Computed net spin moments per atom of crystals that contain cobalt

For 19 crystals that contain cobalt, r2SCAN+rVV10 calculations in VASP 6.6.1 yield the net spin moments per atom shown in the table. Unlike the other columns, the mean atomic mass follows from the formula rather than from the calculations.

\begin{tabular}{lrrr}
\hline
crystal & structure & net moment per atom (μB) & mean atomic mass (u) \\
\hline
MnCo3 & Cu3Au type & 2.2 & 57.9 \\
Fe2CoPd & P3m1 & 2.0 & 69.3 \\
Co2Pd & I4/mmm & 1.4 & 74.8 \\
FeCo3Ni3Pt & P4mm & 1.4 & 75.5 \\
CoMo & CsCl type & 1.3 & 77.4 \\
MnCo2Ge & Heusler & 1.3 & 61.4 \\
CoPd & CsCl type & 1.2 & 82.7 \\
CoBr2 & CdI2 type & 1.0 & 72.9 \\
CoCl2 & R-3m & 1.0 & 43.3 \\
CoCl2 & fluorite & 1.0 & 43.3 \\
CoI2 & CdI2 type & 0.9 & 104.2 \\
CoCu & WC type & 0.9 & 61.2 \\
TiCo2Ge & Heusler & 0.5 & 59.6 \\
AlCo & WC type & 0.5 & 43.0 \\
CoIrSi & Pm & 0.4 & 93.1 \\
CoMoTeO6 & P2\_12\_12 & 0.3 & 42.1 \\
FeCoB2 & P2\_1/m & 0.3 & 34.1 \\
CoC2S2N2 & C2/m & 0.1 & 25.0 \\
InCoAgAu & I-4m2 & 0.0 & 119.6 \\
\hline
\end{tabular}

Across the table, the mean atomic mass and the net spin moment per atom vary without a clear connection. Splitting the table, the 3 crystals that contain palladium give a mean net spin moment per atom of 1.5 μB, the remaining ones 0.8 μB. The net spin moment per atom ranges from 0.0 μB for InCoAgAu up to 2.2 μB for MnCo3. Some of these crystals exist only on paper, and calculations of this kind do not show whether all of them can be made.